### Data on single layers: ionisation energy and band gap

Each of the 13 single layers below appears with its ionisation energy and band gap, computed with PBE in SIESTA 5.4.2.

| crystal | ionisation energy (eV) | band gap (eV) |
|---|---|---|
| C | 4.545 | 0.00 |
| ZnSn2O3 | 4.633 | 2.08 |
| As2Te3 | 4.765 | 0.63 |
| CuTe2Br | 5.121 | 0.84 |
| NbCoS4 | 5.199 | 0.00 |
| IrBr3 | 5.517 | 1.70 |
| AlB2N3 | 5.565 | 3.89 |
| Cr3CoS4Br4 | 5.756 | 0.00 |
| TaInP2Br2 | 5.778 | 0.39 |
| BN | 5.883 | 4.56 |
| Bi2Se3 | 6.027 | 0.93 |
| NbInS4 | 6.175 | 0.22 |
| ZrPtSn2S8 | 6.439 | 1.05 |

The ionisation energy ranges from 4.545 eV for C to 6.439 eV for ZrPtSn2S8. In this set of crystals, the band gap does not follow the ionisation energy in any clear way. IrBr3 and AlB2N3 have nearly the same ionisation energy (5.517 eV and 5.565 eV) but clearly different values of band gap (1.70 eV and 3.89 eV). Averaged over the 4 crystals that contain sulfur, the ionisation energy is 5.892 eV, compared with 5.315 eV for the rest.